### Calculated band gap and ionisation energy of films that contain silicon

For 7 films that contain silicon, the band gap and ionisation energy were calculated with LDA using Quantum ESPRESSO, and the results are collected in the table below.

```
crystal,crystal structure,film,band gap (eV),ionisation energy (eV)
SiGe3(10-10),P6_3mc,"13.6 Å, H-capped",0.6,4.457
Si2GeSn(100),Pmma,"6.0 Å, H-capped",0.7,4.615
SiSn(100),Pmma,"8.3 Å, H-capped",1.0,4.644
SiGeN2O(010),Cc,11.2 Å,2.4,6.876
SiC(10-10),wurtzite,"5.3 Å, H-capped",3.3,5.244
MgSiO3(10-11),R-3,7.8 Å,3.3,5.781
SiO2(001),P4_12_12,5.1 Å,3.4,7.924
```

Of the crystals listed, SiO2(001) has the highest ionisation energy (7.924 eV) and SiGe3(10-10) the lowest (4.457 eV). There is a broad tendency for a higher ionisation energy to go with a larger band gap. The tendency does not hold for SiGeN2O(010) and SiC(10-10). The ionisation energy is 6.876 eV for SiGeN2O(010) and 5.244 eV for SiC(10-10), while the band gap is 2.4 eV and 3.3 eV respectively, so the band gap of SiGeN2O(010) is smaller. Averaged over the 3 crystals that contain oxygen, the ionisation energy is 6.860 eV. The remaining crystals average 4.740 eV.